**Calculated shear modulus, longitudinal speed of sound and transverse speed of sound for crystals of space group Pm-3m**

Each of the 7 crystals of space group Pm-3m in the table was calculated with PET-OMAD-S in UPET, and the table gives the resulting shear modulus, longitudinal speed of sound and transverse speed of sound.

| crystal | shear modulus (GPa) | longitudinal speed of sound (km/s) | transverse speed of sound (km/s) |
|---|---|---|---|
| Y3PbC | 63 | 4.813 | 2.996 |
| Sn4As3P | 33 | 4.199 | 2.229 |
| Sr3PbS4 | 30 | 4.427 | 2.530 |
| Ge3PbSe4 | 29 | 3.925 | 2.093 |
| Na8SeS3 | 16 | 4.864 | 2.740 |
| K3NaH4 | 12 | 4.480 | 2.811 |
| Rb3NaBr4 | 8 | 2.777 | 1.530 |

Of all the entries, Na8SeS3 reaches the highest longitudinal speed of sound and Rb3NaBr4 the lowest, with 4.864 km/s and 2.777 km/s respectively. There is a general tendency for a higher transverse speed of sound to go with a higher longitudinal speed of sound. The tendency does not hold for Y3PbC and Na8SeS3. Although the transverse speed of sound of Y3PbC is higher (2.996 km/s compared with 2.740 km/s), its longitudinal speed of sound of 4.813 km/s is lower than the 4.864 km/s of Na8SeS3.